Computed formation energy and mean nearest-neighbour distance for crystals that contain lead

For 11 crystals that contain lead, the formation energy and mean nearest-neighbour distance given here were obtained from MACE-MPA-0 calculations carried out with MACE.

```
crystal     structure  formation energy (eV/atom)  mean nearest-neighbour distance (Å)
ZnSiPb       P6_3/mmc                        0.48                                2.951
Sn9Pb              C2                        0.04                                3.075
HgPb5Te6        P-6m2                       −0.29                                3.186
ZnPb3Te2S2     P4/mmm                       −0.32                                3.032
Sr2Pb3         P4/mbm                       −0.45                                3.273
ZnPb2S3          P3m1                       −0.46                                2.582
ZrPb2O6          C222                       −1.53                                2.017
NbSnPb2O6       Fm-3m                       −1.77                                2.220
ZrRuPb2O6        I4mm                       −1.85                                2.150
ZrTaPb2O6       Fm-3m                       −2.40                                2.212
HfTi2Pb3O9      P-3m1                       −2.53                                2.116
```

The mean nearest-neighbour distance and the formation energy tend to rise together: where the mean nearest-neighbour distance is larger, the formation energy is mostly higher too. Sr2Pb3 and ZnSiPb go against this: Sr2Pb3 has the larger mean nearest-neighbour distance of the two (3.273 Å against 2.951 Å), yet its formation energy is lower (−0.45 eV/atom against 0.48 eV/atom).